Computed Poisson's ratio, minimum optical phonon frequency, shear modulus and transverse speed of sound of crystals of four elements

This page collects calculated values of Poisson's ratio, minimum optical phonon frequency, shear modulus and transverse speed of sound for 11 crystals of four elements. All calculations were carried out in the unnamed plane-wave code with LDA.

<table>
<tr><th>crystal</th><th>Poisson's ratio</th><th>min. optical phonon at Γ (cm⁻¹)</th><th>shear modulus (GPa)</th><th>transverse speed of sound (km/s)</th></tr>
<tr><td>ZnCd2Te2Se (Imm2)</td><td>0.35</td><td>34.52</td><td>18</td><td>1.7</td></tr>
<tr><td>NiCuPdSb (Pmmm)</td><td>0.38</td><td>58.73</td><td>48</td><td>2.1</td></tr>
<tr><td>ScAlGa2Se6 (R3)</td><td>0.35</td><td>72.50</td><td>27</td><td>2.2</td></tr>
<tr><td>GaIn3SbP3 (R3m)</td><td>0.29</td><td>54.24</td><td>32</td><td>2.5</td></tr>
<tr><td>ScInCdO4 (R3m)</td><td>0.39</td><td>56.93</td><td>38</td><td>2.5</td></tr>
<tr><td>InNiCuPd (Pmmm)</td><td>0.33</td><td>111.52</td><td>70</td><td>2.6</td></tr>
<tr><td>V4FeCuO12 (P-1)</td><td>0.22</td><td>−60.17</td><td>27</td><td>2.6</td></tr>
<tr><td>Nb2PtIrMo4 (Pm)</td><td>0.34</td><td>71.85</td><td>102</td><td>2.8</td></tr>
<tr><td>Ba2TiRuO6 (P4/mmm)</td><td>0.26</td><td>107.54</td><td>118</td><td>4.1</td></tr>
<tr><td>Y2ScInN4 (R-3m)</td><td>0.25</td><td>96.62</td><td>115</td><td>4.2</td></tr>
<tr><td>YSc2In2N5 (Imm2)</td><td>0.25</td><td>101.28</td><td>119</td><td>4.3</td></tr>
</table>

Crystals with a higher minimum optical phonon frequency tend to have a higher shear modulus as well, although the trend is not without exceptions. The trend does not hold for ScAlGa2Se6 and ScInCdO4. Although the minimum optical phonon frequency of ScAlGa2Se6 is higher (72.50 cm⁻¹ compared with 56.93 cm⁻¹), its shear modulus of 27 GPa is lower than the 38 GPa of ScInCdO4. Another exception concerns InNiCuPd and Y2ScInN4. Although the minimum optical phonon frequency of InNiCuPd (111.52 cm⁻¹) is higher than that of Y2ScInN4 (96.62 cm⁻¹), the shear modulus of InNiCuPd (70 GPa) is lower than that of Y2ScInN4 (115 GPa).

By convention, imaginary phonon frequencies are reported in the table as negative numbers. A structure with such a frequency is not stable in its present form. Calculations of this kind do not show whether all of these crystals can be made, and some of them exist only on paper.